Here are the maximum atomic spin moment, work function and density of states near the Fermi level I calculated for 19 films that contain palladium, using r2SCAN as implemented in the unnamed code. Before these calculations, the structures were relaxed with PBEsol.

\begin{tabular}{lrrrrr}
\hline
crystal & crystal structure & film & max. spin moment of an atom (μB) & work function (eV) & DOS within 0.2 eV of the Fermi level (states/eV per atom) \\
\hline
MnPdGe(10-10) & – & 10 Å, Pd at the surface & 3.92 & 4.455 & 0.3 \\
Mn5Pd3Pt2Ge5(10-10) & – & 10 Å, Pt at the surface & 3.98 & 4.694 & 0.3 \\
Mn2FeCoPd2Si2(110) & – & 8 Å, Co at the surface & 3.95 & 4.527 & 0.4 \\
Hf2Mn5Pd3Ge5(10-10) & – & 10 Å, Hf at the surface & 3.73 & 3.785 & 0.5 \\
MnFePdSi(110) & F-43m & 4.1 Å & 3.79 & 4.260 & 0.6 \\
MnCoNiPd(110) & Pmm2 & 6.3 Å & 3.90 & 4.643 & 0.6 \\
Mn2Ni3Pd(100) & – & 8 Å, Mn at the surface & 3.91 & 3.620 & 0.7 \\
Fe3CoNiPd(010) & Amm2 & 3.6 Å & 3.17 & 4.539 & 0.7 \\
CoNiPd(11-20) & P3m1 & 6.5 Å & 2.17 & 4.455 & 0.7 \\
Co4Pd3(100) & C2/m & 15.6 Å & 2.15 & 4.550 & 0.8 \\
CoPd(11-20) & WC type & 8.0 Å & 2.23 & 4.538 & 0.8 \\
Co3Ni3Pd2Pt(11-20) & – & 8 Å, Pt at the surface & 2.17 & 4.704 & 0.9 \\
FeCo3Ni3Pd2(11-20) & – & 8 Å, Fe at the surface & 3.32 & 4.037 & 0.9 \\
NiCuPd2(110) & – & 8 Å, Cu at the surface & 1.00 & 4.801 & 1.0 \\
Ni5Pd(100) & C2/m & 7.5 Å & 0.97 & 4.249 & 1.0 \\
Co2Ni3Pd(100) & – & 8 Å, Co at the surface & 2.12 & 4.357 & 1.0 \\
Ni3PdPt2(100) & – & 8 Å, Pt at the surface & 0.95 & 5.374 & 1.1 \\
Ni5Cu2Pd3(110) & – & 9 Å, Cu at the surface & 0.94 & 4.687 & 1.1 \\
CoNiPd2(110) & – & 8 Å, Co at the surface & 2.29 & 4.762 & 1.1 \\
\hline
\end{tabular}

The density of states near the Fermi level and the maximum atomic spin moment broadly run against each other here, so that a higher density of states near the Fermi level usually comes with a smaller maximum atomic spin moment. An example that does not follow the pattern is FeCo3Ni3Pd2(11-20), whose density of states near the Fermi level of 0.9 states/eV per atom exceeds the 0.7 states/eV per atom of CoNiPd(11-20), while the maximum atomic spin moment of FeCo3Ni3Pd2(11-20) (3.32 μB) is larger than that of CoNiPd(11-20) (2.17 μB). I also found CoNiPd2(110) and Co4Pd3(100) running the other way. The density of states near the Fermi level of CoNiPd2(110) is higher than that of Co4Pd3(100), 1.1 states/eV per atom versus 0.8 states/eV per atom, and yet the maximum atomic spin moment of CoNiPd2(110) is larger, at 2.29 μB versus 2.15 μB. The maximum atomic spin moment ranges from 0.94 μB for Ni5Cu2Pd3(110) up to 3.98 μB for Mn5Pd3Pt2Ge5(10-10). The mean maximum atomic spin moment is 3.88 μB for the 7 crystals that contain manganese and 1.96 μB for all the others.